### Crystals of four elements: degree of spin polarisation near the Fermi level, volume per atom, net spin moment per atom and Fermi velocity

The table lists 9 crystals of four elements with their degree of spin polarisation near the Fermi level, volume per atom, net spin moment per atom and Fermi velocity. All values were calculated with r2SCAN in VASP 6.6.1.

```
crystal   structure  degree of spin polarisation (%)  volume per atom (Å³)  net moment per atom (μB)  mean Fermi velocity (×10⁵ m/s)
FeNiPdPt       P2/m                               58                  13.5                      1.16                           4.036
AlCoAgRu      F-43m                               52                  14.0                      0.49                           3.218
TiFeNiPt       P4mm                               66                  13.6                      0.72                           3.309
ZrVSiC          R3m                                3                  13.9                      0.19                           3.620
CoNiCuIr       P3m1                               52                  12.2                      0.80                           3.947
MnFeNiPd       P4mm                               58                  13.1                      2.03                           3.959
FeCoNiPt       P4mm                               52                  12.5                      1.56                           4.026
CoCuRhIr       P3m1                               18                  13.0                      0.82                           4.987
MnCoAuGe      F-43m                               42                  15.0                      1.55                           5.189
```

Of all crystals here, MnCoAuGe has the highest Fermi velocity. Its value is 5.189 ×10⁵ m/s. The lowest Fermi velocity belongs to AlCoAgRu, with 3.218 ×10⁵ m/s. The table shows a trend. When the net spin moment per atom is larger, the Fermi velocity is mostly higher too.

Compare MnFeNiPd and CoCuRhIr: net spin moment per atom 2.03 μB and 0.82 μB, Fermi velocity 3.959 ×10⁵ m/s and 4.987 ×10⁵ m/s. Here the crystal with the larger net spin moment per atom has the lower Fermi velocity, against the trend. FeCoNiPt and MnCoAuGe are close in net spin moment per atom, with 1.56 μB and 1.55 μB. In Fermi velocity they are far apart, at 4.026 ×10⁵ m/s and 5.189 ×10⁵ m/s.